All values in the table were calculated with PBE in Quantum ESPRESSO 7.5 and give the ionisation energy and minimum direct gap of 8 films that contain cadmium.

| crystal | crystal structure | film | ionisation energy (eV) | minimum direct gap (eV) |
|---|---|---|---|---|
| CdGe2Te3(11-20) | – | 13 Å, Cd at the surface | 4.7 | 0.93 |
| CdSnSb2(11-20) | R3m | 4.7 Å | 4.9 | 0.77 |
| MgCd4TeS4(100) | I-4m2 | 6.4 Å | 5.1 | 1.07 |
| MgCdSn2O6(0001) | – | 10 Å, Cd at the surface | 5.8 | 2.10 |
| Cd5SeS4(11-20) | R3m | 4.2 Å | 5.9 | 2.02 |
| Zn2CdS3(100) | I-4m2 | 3.9 Å | 6.0 | 2.35 |
| CdS(110) | – | 15 Å, S at the surface | 6.0 | 1.41 |
| MgCdSe2(11-20) | P3m1 | 8.6 Å | 6.1 | 2.05 |

- In the table, the largest minimum direct gap belongs to Zn2CdS3(100) (2.35 eV) and the smallest minimum direct gap to CdSnSb2(11-20) (0.77 eV).
- The crystals with a larger minimum direct gap mostly also have a higher ionisation energy.
- One exception is MgCdSn2O6(0001), whose minimum direct gap (2.10 eV) is larger than that of CdS(110) (1.41 eV) while its ionisation energy (5.8 eV) is lower than that of CdS(110) (6.0 eV).